Crystals of space group P-6m2 that contain selenium: volume per atom, basal-plane product of resistivity and mean free path and density

Calculated with PBE+D3(BJ) in VASP, the volume per atom, basal-plane product of resistivity and mean free path and density of 9 crystals of space group P-6m2 that contain selenium are collected in the table below.

| crystal | volume per atom (Å³) | basal-plane product of resistivity and mean free path (×10⁻¹⁶ Ω m²) | density (g/cm³) |
|---|---|---|---|
| TaSnSe4 | 22.8 | 21.867 | 7.484 |
| WSnSe4 | 22.3 | 30.563 | 7.665 |
| ReSnSe4 | 22.3 | 21.384 | 7.714 |
| MoSnSe4 | 22.2 | 33.485 | 6.623 |
| WSnSe2S2 | 20.7 | 13.366 | 6.999 |
| TaWSe4 | 20.6 | 22.428 | 9.145 |
| NbMoSe4 | 20.4 | 21.554 | 6.850 |
| TaMoSe4 | 20.3 | 22.139 | 8.069 |
| TaWSe2S2 | 19.3 | 21.739 | 8.427 |

The basal-plane product of resistivity and mean free path gives no clear indication of the volume per atom here. The basal-plane product of resistivity and mean free path ranges from 13.366 ×10⁻¹⁶ Ω m² for WSnSe2S2 to 33.485 ×10⁻¹⁶ Ω m² for MoSnSe4.